Crystals that contain chromium: calculated net spin moment per atom and degree of spin polarisation near the Fermi level

The net spin moment per atom and degree of spin polarisation near the Fermi level in this table belong to 8 crystals that contain chromium and result from calculations with r2SCAN in the unnamed code. All calculations use geometries relaxed beforehand with PBE.

| crystal | structure | net moment per atom (μB) | degree of spin polarisation (%) |
|---|---|---|---|
| CrCd2FePt2 | R3m | 1.3 | 1.6 |
| Cr3FeC4 | Pmmm | 0.9 | 3.2 |
| Nb4CrN5 | C2/m | 0.3 | 4.7 |
| Cr6FeNi | Pm-3 | 0.5 | 6.3 |
| CrSb2 | Pnnm | 1.0 | 23.2 |
| Cr2FeAuO4 | C2/m | 1.1 | 47.4 |
| Ti4CrFe2Ir | R3m | 0.1 | 67.5 |
| Cr3Te4 | C2/m | 1.4 | 97.6 |

If you sort by degree of spin polarisation near the Fermi level, the net spin moments per atom come out with no clear pattern. Of all entries, Cr3Te4 shows the largest net spin moment per atom (1.4 μB) and Ti4CrFe2Ir the smallest (0.1 μB).